We begin with a table of 15 crystals that contain lead and their density and volume per atom. The values come from calculations with PBEsol, carried out in the unnamed code. The mean atomic mass follows from the formula alone, so it is not among the calculated results.

```
crystal,density (g/cm³),volume per atom (Å³),mean atomic mass (u)
AgPbSeF (P4/nmm),8.8,19.55,103
Pb2O (Pn-3m),9.2,25.95,143
PbTe2 (fluorite),7.4,34.66,154
PbO2 (CdI2 type),8.4,15.84,80
CsPbCl3 (cubic perovskite),4.2,35.47,89
PbZrO3 (R3c),8.1,14.22,69
CsPbI3 (cubic perovskite),4.9,48.76,144
PbTe2 (Imm2),7.4,34.66,154
SiPb (CsCl type),8.5,22.89,118
PbI2 (2H-MoS2 type),6.7,37.85,154
PbTe (Imm2),5.9,46.77,167
PbO (rock salt),10.7,17.35,112
PbS (rock salt),7.7,25.71,120
CsPbCl3 (P4/mmm),4.2,35.57,89
Mo6PbS8 (R-3),6.3,18.19,69
```

- If we take the 3 crystals that contain caesium, their mean density is 4.4 g/cm³. For the remaining crystals it is 7.9 g/cm³.
- There is a tendency in the table for the volume per atom to be smaller where the density is higher.
- Pb2O and PbZrO3 are one example that goes against this tendency. Pb2O has the higher density (9.2 g/cm³ against 8.1 g/cm³), but its volume per atom is larger: 25.95 Å³ against 14.22 Å³.
- Pb2O is denser than PbZrO3 even though its atoms take up more room. The explanation lies in the mean atomic mass, which is 143 u for Pb2O and 69 u for PbZrO3. Density is this mass divided by the volume per atom, so the heavier atoms more than make up for the larger volume.